The following table contains calculated volume per atom and bulk modulus for 17 crystals that contain antimony. All calculations used PET-MAD-S 1.6 and were run in UPET.

```
crystal         structure  volume per atom (Å³)  bulk modulus (GPa)
K8SbP5               Amm2                31.425                20.1
Al2Ga2Bi2SbP           C2                28.032                51.9
Al2Ga2SbAsP2           Pm                23.102                67.0
AlGa3SbAs3           Pmm2                24.244                61.2
GaIn3Sb4             Pmm2                33.400                43.7
In4SbAs2P            P3m1                29.224                54.5
AlIn4Sb3N2            R3m                25.214                59.1
Al8Sb4As3P          I-4m2                25.773                59.1
Ca3Ag3SbP2          P-62m                21.612                61.3
Al5Ga3Sb4As4           Pm                26.045                58.0
Al8GaInSb10            Cm                29.977                49.8
Ga3In2Sb5            Imm2                31.255                44.8
BiSbO4               Cmmm                14.325               149.7
Al2GaIn5Sb8          Imm2                32.771                44.8
Y4Mg2GeSb3           Amm2                25.990                53.6
Al3Ga3Sb2As2P2         Pc                23.889                63.7
AlGaIn2Sb4           Pmm2                32.023                45.1
```

GaIn3Sb4 shows the largest volume per atom of all entries, 33.400 Å³. At the other end of the range lies BiSbO4, with 14.325 Å³. The bulk modulus and the volume per atom are inversely correlated in this set: a higher bulk modulus is mostly accompanied by a smaller volume per atom. A comparison of Al2GaIn5Sb8 and K8SbP5 runs against this tendency. Al2GaIn5Sb8 has the higher bulk modulus of the two (44.8 GPa against 20.1 GPa), while its volume per atom (32.771 Å³) is larger than that of K8SbP5 (31.425 Å³). Of the crystals listed, 7 contain indium. Their volume per atom averages 30.552 Å³, whereas the remaining crystals average 24.444 Å³.